**A comparison of mean nearest-neighbour distance and density across crystals that contain zinc**

Using Stillinger-Weber in LAMMPS 22 Jul 2025, I worked out the mean nearest-neighbour distance and density for 11 crystals that contain zinc, and these calculated values make up the table below.

| crystal | structure | mean nearest-neighbour distance (Å) | density (g/cm³) |
|---|---|---|---|
| CdZnS2 | Pm | 2.40 | 4.516 |
| ZnCd2SeS2 | Imm2 | 2.44 | 4.972 |
| ZnCdTe2 | P6_3mc | 2.68 | 5.796 |
| Zn3CdS4 | Cm | 2.37 | 4.304 |
| Zn2CdSeS2 | P3m1 | 2.40 | 4.824 |
| Zn5Cd2HgS8 | Pm | 2.37 | 4.838 |
| Zn2Cd2Te3Se | R3m | 2.64 | 5.746 |
| Zn2CdHgS4 | R3m | 2.40 | 5.341 |
| Zn3Cd3TeS5 | P3m1 | 2.42 | 4.804 |
| Zn8Te5Se2S | Pm | 2.50 | 5.423 |
| Zn4HgTe2Se2S | R3m | 2.50 | 5.967 |

The density is highest for Zn4HgTe2Se2S, at 5.967 g/cm³, and lowest for Zn3CdS4, at 4.304 g/cm³. There is a general tendency for the mean nearest-neighbour distance to be larger where the density is higher. Zn5Cd2HgS8 and CdZnS2 are a case where the tendency fails, since Zn5Cd2HgS8 has the higher density (4.838 g/cm³ compared with 4.516 g/cm³) but a mean nearest-neighbour distance that is smaller (2.37 Å compared with 2.40 Å). For the 5 crystals that contain tellurium, the average density comes to 5.547 g/cm³, against 4.799 g/cm³ for the remaining crystals.